# The density of states near the Fermi level and change in volume per atom of iron-doped crystals

The table lists the density of states near the Fermi level and change in volume per atom of 10 iron-doped crystals, calculated with PBEsol in Quantum ESPRESSO.

| crystal | crystal structure | defect | DOS within 0.4 eV of the Fermi level (states/eV per atom) | change in volume (%) |
|---|---|---|---|---|
| CoNiSi | half-Heusler | Fe-doped, cell of 24 atoms | 1.2 | 0.011 |
| Ru | fcc | Fe-doped, cell of 27 atoms | 1.0 | -0.580 |
| ScNi2 | cubic Laves | Fe-doped, cell of 24 atoms | 0.8 | 0.395 |
| W2Mo | I4/mmm | Fe-doped, cell of 27 atoms | 0.7 | -1.111 |
| MnS | rock salt | Fe-doped, cell of 32 atoms | 0.7 | -0.429 |
| MnAl2Ni3 | P4/mmm | Fe-doped, cell of 24 atoms | 0.6 | -0.161 |
| Cu | fcc | Fe-doped, cell of 27 atoms | 0.5 | -0.274 |
| TiVCN | R3m | Fe-doped, cell of 28 atoms | 0.5 | -0.548 |
| MoN | P6_3/mmc | Fe-doped, cell of 32 atoms | 0.4 | -0.624 |
| ZrTi2CN2 | I4/mmm | Fe-doped, cell of 30 atoms | 0.4 | 0.056 |

Knowing the density of states near the Fermi level of a crystal in this table says little about its change in volume per atom. Averaged over the 3 crystals that contain nickel, the change in volume per atom is 0.082 %. The remaining crystals average -0.501 %. The largest change in volume per atom belongs to Fe-doped ScNi2 (0.395 %), the smallest to Fe-doped W2Mo (-1.111 %).